## Density and mean nearest-neighbour distance across crystals that contain copper

The table lists density and mean nearest-neighbour distance for 18 crystals that contain copper. All values were calculated with CHGNet 0.3.0 in the chgnet package.

| crystal | structure | density (g/cm³) | mean nearest-neighbour distance (Å) |
|---|---|---|---|
| KZrCuS3 | Cmcm | 3.640 | 2.510 |
| Al3CoCu | I4mm | 5.110 | 2.510 |
| CuRh | WC type | 10.423 | 2.630 |
| Mg2Cu | antifluorite | 3.069 | 2.701 |
| GaInCu2W4O16 | C2 | 7.624 | 1.921 |
| BaSrCuO3 | Imm2 | 5.722 | 2.183 |
| Cu5W | P6_322 | 11.002 | 2.597 |
| CuH | wurtzite | 6.652 | 1.733 |
| MgCd2CuO4 | R3m | 5.380 | 2.042 |
| Co6Cu | R-3m | 9.011 | 2.466 |
| NiCu3 | Cu3Au type | 9.022 | 2.532 |
| Ba2CuS3 | P-6 | 3.419 | 2.488 |
| CuO2 | Fd-3m | 4.478 | 1.940 |
| BaCu2O2 | I4_1/amd | 5.842 | 2.018 |
| CuScO2 | P6_3/mmc | 4.475 | 1.915 |
| LaCuO2 | R-3m | 5.334 | 1.975 |
| CuSnF6 | R-3 | 4.413 | 2.013 |
| RbCuCl3 | P6_3/mmc | 3.289 | 2.664 |

The mean nearest-neighbour distance spans from 1.733 Å for CuH to 2.701 Å for Mg2Cu. The mean nearest-neighbour distance and the density show no clear relation in this table. By mean nearest-neighbour distance, CuRh and RbCuCl3 are almost equal, at 2.630 Å and 2.664 Å. By density, they are not, at 10.423 g/cm³ and 3.289 g/cm³.